Computed minimum direct gap, mean nearest-neighbour distance and surface energy, films with (100) faces that contain sulfur

Quantum ESPRESSO 7.5 was used with PBE to calculate the minimum direct gap, mean nearest-neighbour distance and surface energy of the 10 films with (100) faces that contain sulfur tabulated below.

| crystal | crystal structure | film | minimum direct gap (eV) | mean nearest-neighbour distance (Å) | surface energy (J/m²) |
|---|---|---|---|---|---|
| Cd3TeSeS(100) | Imm2 | 8.9 Å | 1.1 | 2.6160 | 0.2 |
| Zn5TeSe2S2(100) | I-4m2 | 8.1 Å | 1.5 | 2.3939 | 0.3 |
| CdHgS2(100) | Pmn2_1 | 4.2 Å | 1.8 | 2.4756 | 0.2 |
| Zn5TeS4(100) | I-4m2 | 4.0 Å | 1.7 | 2.2996 | 0.3 |
| Zn5Se3S2(100) | I-4m2 | 6.0 Å | 2.0 | 2.3624 | 0.4 |
| NaBiSeS(100) | Pmn2_1 | 8.4 Å | 0.6 | 2.8100 | 0.2 |
| Cs2S3(100) | Cmc2_1 | 11.7 Å | 1.5 | 2.6261 | 0.2 |
| Ba4In2Te2S5(100) | P4/mbm | 4.2 Å | 1.7 | 2.7533 | 0.4 |
| Cd3Se2S(100) | Imm2 | 6.5 Å | 1.5 | 2.5628 | 0.3 |
| Pb5SeS4(100) | C2/m | 12.3 Å | 1.0 | 2.7964 | 0.4 |

On the whole, minimum direct gap and mean nearest-neighbour distance move in opposite directions: where the minimum direct gap is larger, the mean nearest-neighbour distance tends to be smaller. The trend does not hold for Ba4In2Te2S5(100) and Zn5TeSe2S2(100). Although Ba4In2Te2S5(100) has the larger minimum direct gap of the two (1.7 eV versus 1.5 eV), its mean nearest-neighbour distance of 2.7533 Å is larger than that of Zn5TeSe2S2(100) (2.3939 Å). The largest minimum direct gap in the table belongs to Zn5Se3S2(100) (2.0 eV), and the smallest to NaBiSeS(100) (0.6 eV). Of the crystals in the table, 3 contain zinc. Their mean minimum direct gap is 1.7 eV, whereas the others average 1.3 eV.